**Crystals that contain nickel: minimum optical phonon frequency, maximum zone-centre phonon frequency without LO shift and volume per atom**

For this part of the report, 12 crystals that contain nickel were calculated with PET-OMat-S in UPET, and their minimum optical phonon frequency, maximum zone-centre phonon frequency without LO shift and volume per atom are given in the table. The mean atomic mass in the table was not a result of the calculations but followed directly from the formula of each crystal.

\begin{tabular}{lrrrrr}
\hline
crystal & structure & mean atomic mass (u) & min. optical phonon at Γ (cm⁻¹) & max. phonon at Γ, no LO shift (cm⁻¹) & volume per atom (Å³) \\
\hline
Hf2CoNi3Si4 & C222 & 70 & 95.33 & 510.5 & 13.5 \\
NiRuSi2 & Pmn2\_1 & 54 & 123.48 & 468.9 & 13.0 \\
Ti2CoNiSi2 & P2\_1/m & 45 & 129.69 & 427.7 & 13.1 \\
CoNi2Cu3P3 & Amm2 & 51 & 87.42 & 374.5 & 11.8 \\
TiNbAl2Ni4 & P4/mmm & 54 & 63.52 & 326.1 & 13.1 \\
Fe4Ni3 & R-3m & 57 & -31.59 & 303.0 & 11.3 \\
Mn2FeCoNi12 & Pmmm & 58 & 148.48 & 281.3 & 11.1 \\
Fe3Ni2Pd & C2/m & 65 & 82.79 & 279.0 & 12.2 \\
FeNi6Pt & Pmm2 & 75 & 116.52 & 268.7 & 11.6 \\
Mn3Fe2Ni5 & P4/mmm & 57 & 82.66 & 257.3 & 12.0 \\
NiMo5 & P-6m2 & 90 & -52.17 & 241.7 & 15.2 \\
Ni2SeS & P-6m2 & 57 & 96.79 & 223.7 & 14.4 \\
\hline
\end{tabular}

NiMo5 had the largest volume per atom of all the crystals, 15.2 Å³, whereas the volume per atom of Mn2FeCoNi12 was the smallest, 11.1 Å³. The minimum optical phonon frequency and the volume per atom did not appear to be related in any clear way. Averaged over the 5 crystals that contain iron, the volume per atom was 11.6 Å³. For the other crystals it was 13.4 Å³.

When the phonon calculation gave an imaginary frequency, we wrote it in the table as a negative value. This indicated that the structure was not stable in the form we used.